Crystals of space group R-3m: Fermi velocity and density of states near the Fermi level

Values of Fermi velocity and density of states near the Fermi level for 6 crystals of space group R-3m follow. They were calculated with PW91 in Elk. The structures used here were relaxed with PBEsol in advance. Mean atomic masses follow from the formulas, not from the calculations.

```
crystal  mean atomic mass (u)  mean Fermi velocity (×10⁵ m/s)  DOS within 0.2 eV of the Fermi level (states/eV per atom)
AlAg                     67.4                            9.29                                                       0.35
TaNb                    136.9                            5.36                                                       1.40
AlIn                     70.9                           13.43                                                       0.45
AlGa                     48.4                           14.07                                                       0.40
NbMo                     94.4                            5.95                                                       0.89
NbW                     138.4                            6.08                                                       0.88
```

The Fermi velocity is highest for AlGa (14.07 ×10⁵ m/s) and lowest for TaNb (5.36 ×10⁵ m/s). As the Fermi velocity rises, the density of states near the Fermi level mostly falls. AlIn is an exception: its Fermi velocity is higher than that of AlAg (13.43 ×10⁵ m/s against 9.29 ×10⁵ m/s), yet its density of states near the Fermi level is higher (0.45 states/eV per atom against 0.35 states/eV per atom). For the 3 crystals that contain niobium, the Fermi velocity averages 5.80 ×10⁵ m/s. The remaining crystals average 12.26 ×10⁵ m/s.